**Computed values of elastic constant C44, lattice parameter a and elastic constant C12 for crystals of the CsCl type that contain silver**

In the following table I have gathered the elastic constant C44, lattice parameter a and elastic constant C12 of 8 crystals of the CsCl type that contain silver, which were obtained from PBEsol calculations carried out in VASP 6.6.1.

| crystal | C44 (GPa) | a (Å) | C12 (GPa) |
|---|---|---|---|
| InAg | 1.4 | 3.427 | 75.26 |
| NaAg | 24.9 | 3.492 | 31.27 |
| GdAg | 35.8 | 3.611 | 57.98 |
| AgHg | 37.4 | 3.353 | 92.19 |
| CdAg | 58.3 | 3.310 | 95.89 |
| ZnAg | 67.4 | 3.118 | 111.84 |
| CuAg | 81.6 | 3.039 | 137.57 |
| CoAg | 123.4 | 3.008 | 162.90 |

- The lattice parameter a and the elastic constant C12 appear to be inversely linked, since a larger lattice parameter a generally comes with a lower elastic constant C12 in this set.
- Not all crystals fit this pattern, as the case of GdAg and NaAg shows: the lattice parameter a of GdAg is larger (3.611 Å against 3.492 Å), while its elastic constant C12 is higher (57.98 GPa against 31.27 GPa).
- Of all the crystals in the table, GdAg has the largest lattice parameter a at 3.611 Å, while CoAg has the smallest lattice parameter a at 3.008 Å.